This table holds electron affinity, ionisation energy and band gap of 8 films that contain phosphorus, each computed with PBE using VASP 6.6.1. Before these runs, all structures were relaxed using PBEsol.

```
crystal         crystal structure                    film  electron affinity (eV)  ionisation energy (eV)  band gap (eV)
AlP(110)                        –  10 Å, P at the surface                   4.732                   5.733           1.00
Al2GaP3(11-20)               P3m1                   7.7 Å                   4.314                   5.636           1.32
B4PN3(010)                     Cm                   6.8 Å                   3.527                   5.581           2.05
ZnGeP2(110)                 I-42d                   5.8 Å                   5.156                   5.354           0.20
ZnSiP2(11-20)                 R3m                   7.5 Å                   4.758                   5.300           0.54
Hg2PBr(11-20)                 R3m                   8.6 Å                   4.068                   5.274           1.21
Al3Sb2P(100)               Cmc2_1                  12.5 Å                   3.911                   5.114           1.20
Sr2PH(11-20)                 P3m1                   8.8 Å                   1.899                   3.261           1.36
```

Of all entries, B4PN3(010) has the largest band gap at 2.05 eV, while ZnGeP2(110) has the smallest at 0.20 eV. In most cases a larger electron affinity comes with a smaller band gap. Al2GaP3(11-20) and Al3Sb2P(100) run against this: Al2GaP3(11-20) has the larger electron affinity (4.314 eV against 3.911 eV), yet its band gap is larger, 1.32 eV against 1.20 eV.